The table listed the formation energy, density and volume per atom of 10 crystals that contain hafnium, calculated with PBE+D3(BJ) in GPAW. The mean atomic mass was not a calculated result. It followed directly from the chemical formula.

```
crystal       structure  mean atomic mass (u)  formation energy (eV/atom)  density (g/cm³)  volume per atom (Å³)
HfWMo2Te8            Pm                 131.3                     -0.2902             8.83                 24.68
ZrHfTe2Se2           Cm                 113.8                     -1.0932             7.16                 26.39
ZrHfPtSe6          P3m1                 104.3                     -1.0126             7.55                 22.93
Hf3Ta2Se4S6        P3m1                  93.7                     -1.3016             7.31                 21.30
ZrHf2TiBr4N4       Fmm2                  72.6                     -1.7031             5.91                 20.41
Hf4Te3Se3S2        P3m1                 116.5                     -1.2245             7.69                 25.15
HfS3             P2_1/m                  68.7                     -1.3691             5.74                 19.88
Hf3Se2S4          P-3m1                  91.3                     -1.5788             6.76                 22.42
HfPtSnSe6          P3m1                 107.3                     -0.6826             7.65                 23.30
Hf4Te3S5             Pm                 104.8                     -1.3589             7.06                 24.65
```

- HfWMo2Te8 showed the highest density in the table (8.83 g/cm³), while the lowest density, 5.74 g/cm³, was found for HfS3.
- Crystals with a higher density tended to have a higher formation energy as well.
- Compared with ZrHfPtSe6, Hf4Te3Se3S2 had a higher density, 7.69 g/cm³ against 7.55 g/cm³, but a lower formation energy, -1.2245 eV/atom against -1.0126 eV/atom, contrary to the tendency.
- Averaged over the 4 crystals that contain tellurium, the density was 7.69 g/cm³, and over the rest 6.82 g/cm³.